This table reports the mean nearest-neighbour distance and band gap of 14 crystals that contain sulfur, calculated with PBEsol+D3(BJ) using the unnamed plane-wave code. No calculation is involved in the mean atomic mass, which follows from the composition given by the formula.

\begin{tabular}{lrrr}
\hline
crystal & mean nearest-neighbour distance (Å) & band gap (eV) & mean atomic mass (u) \\
\hline
AlCuS2 (P6\_3/mmc) & 2.174 & 1.2 & 38.7 \\
In2CS (P3m1) & 2.253 & 0.0 & 68.4 \\
AlAuS2 (P6\_3/mmc) & 2.296 & 1.3 & 72.0 \\
AlAgS2 (I-42d) & 2.304 & 1.9 & 49.7 \\
AlGaAg2S4 (I-4) & 2.307 & 1.5 & 55.1 \\
AgGaS2 (I-42d) & 2.320 & 1.0 & 60.4 \\
WMoS4 (P-6m2) & 2.384 & 0.6 & 68.0 \\
WS2 (R3m) & 2.389 & 0.7 & 82.7 \\
W2SeS3 (C2/m) & 2.408 & 0.6 & 90.5 \\
HgS (zinc blende) & 2.520 & 0.0 & 116.3 \\
Hg4TeS3 (P-43m) & 2.566 & 0.0 & 128.3 \\
Hg2TeS (P-4m2) & 2.606 & 0.0 & 140.2 \\
Hg4Te3S (P-43m) & 2.641 & 0.0 & 152.2 \\
Sb2Te2S (R3m) & 2.868 & 0.2 & 106.2 \\
\hline
\end{tabular}

There is a general tendency for the band gap to be smaller where the mean atomic mass is higher. One deviation concerns W2SeS3 and In2CS, where the mean atomic mass is higher for W2SeS3 (90.5 u, compared with 68.4 u for In2CS) but the band gap of W2SeS3 (0.6 eV) is larger than that of In2CS (0.0 eV). AlAuS2 and AgGaS2 provide a further exception: with 72.0 u, the mean atomic mass of AlAuS2 is higher than the 60.4 u of AgGaS2, while the band gap of AlAuS2, at 1.3 eV, is larger than that of AgGaS2 (1.0 eV). The 4 crystals that contain aluminium have a mean band gap of 1.5 eV, compared with 0.3 eV for the rest.